This table gives calculated values of the shear modulus, Poisson's ratio, mean nearest-neighbour distance and elastic constant C44 for 13 crystals of three elements. The calculations used PET-OMAD-S as implemented in UPET 0.3.1.

<table>
<tr><th>crystal</th><th>shear modulus (GPa)</th><th>Poisson's ratio</th><th>mean nearest-neighbour distance (Å)</th><th>C44 (GPa)</th></tr>
<tr><td>V6SiAs (Pm-3)</td><td>95.57</td><td>0.281</td><td>2.38</td><td>89</td></tr>
<tr><td>Al2NiCu (P4/mmm)</td><td>48.28</td><td>0.342</td><td>2.50</td><td>98</td></tr>
<tr><td>TiAgIr2 (P4/mmm)</td><td>121.12</td><td>0.286</td><td>2.72</td><td>143</td></tr>
<tr><td>Nb4Se3S (P-6m2)</td><td>67.58</td><td>0.308</td><td>2.54</td><td>113</td></tr>
<tr><td>Ti2NbN2 (R3m)</td><td>90.53</td><td>0.318</td><td>2.10</td><td>77</td></tr>
<tr><td>NbAl2W5 (P-4m2)</td><td>115.98</td><td>0.283</td><td>2.56</td><td>94</td></tr>
<tr><td>MgZnTe2 (P-4m2)</td><td>16.07</td><td>0.327</td><td>2.68</td><td>21</td></tr>
<tr><td>YGa2N3 (I-4m2)</td><td>32.04</td><td>0.399</td><td>2.02</td><td>13</td></tr>
<tr><td>BiVO4 (P4/nbm)</td><td>47.10</td><td>0.336</td><td>1.85</td><td>57</td></tr>
<tr><td>Mg3ZnSe4 (P3m1)</td><td>14.50</td><td>0.366</td><td>2.52</td><td>12</td></tr>
<tr><td>Ta2WN3 (P-6)</td><td>164.23</td><td>0.281</td><td>2.07</td><td>194</td></tr>
<tr><td>Al4As3P (P-43m)</td><td>37.25</td><td>0.276</td><td>2.41</td><td>49</td></tr>
<tr><td>Zn4TeSe3 (P-43m)</td><td>26.86</td><td>0.300</td><td>2.48</td><td>37</td></tr>
</table>

Of the crystals in the table, Ta2WN3 has the highest elastic constant C44 at 194 GPa, and Mg3ZnSe4 has the lowest, at 12 GPa. There is a tendency for a higher elastic constant C44 to go with a higher shear modulus. Al2NiCu and V6SiAs go against this tendency. The elastic constant C44 of Al2NiCu is higher (98 GPa against 89 GPa), while its shear modulus is lower: 48.28 GPa against 95.57 GPa. Taking the 3 crystals that contain zinc as a group, their mean elastic constant C44 is 23 GPa. The remaining crystals average 93 GPa.